Crystals of space group P4mm that contain oxygen: calculated band gap, volume per atom and density

For 11 crystals of space group P4mm that contain oxygen we collect here the band gap, volume per atom and density, obtained from calculations with PBE in CP2K.

| crystal | band gap (eV) | volume per atom (Å³) | density (g/cm³) |
|---|---|---|---|
| AuBiO2 | 0.00 | 16.66 | 10.913 |
| BaSrWMoO6 | 0.00 | 13.24 | 7.533 |
| Zr2Ge2SO | 0.00 | 16.41 | 6.339 |
| LiTiO3 | 0.00 | 11.87 | 2.876 |
| YCd4SbSO3 | 0.00 | 20.41 | 6.024 |
| WMoO6 | 0.19 | 14.43 | 5.405 |
| Li2Pd4BiAsO8 | 0.46 | 13.29 | 6.649 |
| TiPbSO2 | 1.01 | 17.35 | 6.109 |
| HfPbO3 | 2.30 | 14.41 | 9.997 |
| RbTaO3 | 2.31 | 16.88 | 6.186 |
| LiTaO3 | 2.36 | 12.40 | 6.318 |

Knowing the volume per atom of a crystal here tells us little about its band gap, since the two do not appear to be related in any clear way. Compare WMoO6 and HfPbO3: the volume per atom is 14.43 Å³ and 14.41 Å³, nearly identical, whereas the band gap is 0.19 eV and 2.30 eV.